# Volume per atom and formation energy of crystals that contain tellurium

For 8 crystals that contain tellurium, the volume per atom and formation energy given here were calculated with PET-OMAD-S, using UPET. The mean atomic mass is included for comparison. It follows from the formula and was not calculated.

| crystal | volume per atom (Å³) | formation energy (eV/atom) | mean atomic mass (u) |
|---|---|---|---|
| In2HgTe4 (I-42m) | 34.11 | -0.257 | 134.38 |
| Sc2GeTe3Se (Imm2) | 26.87 | -0.899 | 89.19 |
| Zn2Cd3Hg5Te10 (P1) | 33.07 | -0.255 | 137.35 |
| Mg4Cd2Te3Se2S (Cm) | 29.43 | -0.827 | 74.57 |
| AgAuTe (Fddd) | 25.58 | 0.103 | 144.15 |
| KLiCu2Te2 (P-3m1) | 22.51 | -0.538 | 71.39 |
| Pb5TeSe2S2 (Amm2) | 28.54 | -0.476 | 138.57 |
| AuBiTeSe (R3m) | 25.28 | -0.115 | 153.13 |

The formation energy ranges from -0.899 eV/atom for Sc2GeTe3Se to 0.103 eV/atom for AgAuTe. Taken as a whole, the table shows a tendency for the mean atomic mass to be higher in crystals whose formation energy is higher. Not every pair follows the pattern. For KLiCu2Te2 and Sc2GeTe3Se, the formation energies are -0.538 eV/atom and -0.899 eV/atom, so KLiCu2Te2 has the higher formation energy, yet the mean atomic masses are 71.39 u and 89.19 u, and the mean atomic mass of KLiCu2Te2 is the lower one. For the 4 crystals in the table that contain selenium, the mean formation energy comes to -0.579 eV/atom. The remaining crystals have a mean of -0.237 eV/atom. Whether each of these crystals can actually be made is not decided by such calculations, and some exist only on paper.